Crystals of space group C2/m: net spin moments per atom

With r2SCAN in VASP 6.6.1, the net spin moments per atom were calculated for 18 crystals of space group C2/m. The table collects the results. Before these calculations, the crystal structures had been relaxed with PBE. Unlike the other columns, the mean atomic mass was not calculated but taken from the formula.

```
crystal        mean atomic mass (u)  net moment per atom (μB)
Fe3Pd                          68.5                     0.000
KNaCo4Se4                      61.4                     0.858
CoCu                           61.2                     0.903
Cr2AuRuO4                      58.3                     1.017
FeNi3                          58.0                     1.253
Fe3CoNi2                       57.3                     1.917
LuFe2O4                        50.1                     0.000
Ba3Ti3O8                       48.8                     0.071
Sr3CdFe2O6                     48.6                     0.630
CrPdO2                         47.6                     0.000
La2AlNiO6                      45.9                     0.100
Mn3WO8                         39.7                     0.392
TaV3O8                         38.5                     0.333
Ni2PbAs2H2O10                  37.4                     0.118
TiV2CrO8                       27.5                     0.334
NaVO2                          26.5                     0.500
Na2VF6                         23.4                     0.111
FeH4Cl2O2                      18.1                     0.444
```

Similar mean atomic mass (58.3 u for Cr2AuRuO4, 57.3 u for Fe3CoNi2) goes here with a clearly different net spin moment per atom (1.017 μB and 1.917 μB). In this table, mean atomic mass and net spin moment per atom show no clear relation. The 3 crystals that contain cobalt have a mean net spin moment per atom of 1.226 μB. For the others, the mean is 0.354 μB.